Minimum optical phonon frequency, Young's modulus and maximum zone-centre phonon frequency without LO shift of crystals that contain oxygen

MACE-MPA-0 calculations in MACE 0.3.16 supply the minimum optical phonon frequency, Young's modulus and maximum zone-centre phonon frequency without LO shift for the 19 crystals that contain oxygen of this table.

| crystal | structure | min. optical phonon at Γ (cm⁻¹) | Young's modulus (GPa) | max. phonon at Γ, no LO shift (cm⁻¹) |
|---|---|---|---|---|
| BaCa2PbO | P4/mmm | 52.2 | 68.3 | 229.78 |
| LaGd3O6 | P3m1 | 51.4 | 71.6 | 520.01 |
| SnSbO4 | I-4m2 | 119.3 | 81.8 | 537.79 |
| GaCuO2 | P3m1 | 57.7 | 42.0 | 556.24 |
| BaSrTiNbO6 | Pmmm | -102.7 | 220.7 | 584.80 |
| IrO2 | rutile | 132.3 | 220.6 | 660.93 |
| Ba4HfNb2SnO12 | P4/mmm | 72.2 | 197.1 | 677.20 |
| RbKSb2O6 | P4/mmm | 121.7 | 227.7 | 687.28 |
| YGaO3 | cubic perovskite | -154.9 | 240.2 | 700.40 |
| BaSrZrGeO6 | F-43m | 43.0 | 231.7 | 719.37 |
| CaLaAl2O6 | Fm-3m | -82.4 | 195.2 | 733.36 |
| Sr3Ru2SnO9 | P4/mmm | 52.9 | 180.3 | 734.91 |
| Sr2CdOsO6 | Fm-3m | -188.8 | 82.4 | 798.98 |
| BaSrO4 | I422 | 102.6 | 63.8 | 803.89 |
| MoSO6 | P4/mmm | -565.5 | 304.9 | 806.53 |
| HfSiGe2O8 | Cmmm | 105.0 | 336.4 | 852.13 |
| SnSiO4 | C222_1 | 52.5 | 44.3 | 990.04 |
| TaSi2BiO8 | I-4m2 | 113.2 | 182.9 | 995.85 |
| Ca2MgAs2H4O10 | P-1 | 88.9 | 99.3 | 2978.91 |

At 336.4 GPa, the Young's modulus of HfSiGe2O8 is the highest in the table. That of GaCuO2, at 42.0 GPa, is the lowest. Across these crystals, the maximum zone-centre phonon frequency without LO shift gives no clear guide to the Young's modulus. The maximum zone-centre phonon frequency without LO shift hardly separates SnSiO4 from TaSi2BiO8 (990.04 cm⁻¹ against 995.85 cm⁻¹), while the Young's modulus does (44.3 GPa against 182.9 GPa). Negative entries in the phonon table stand for imaginary frequencies. An imaginary frequency indicates that the structure, as given, is not stable.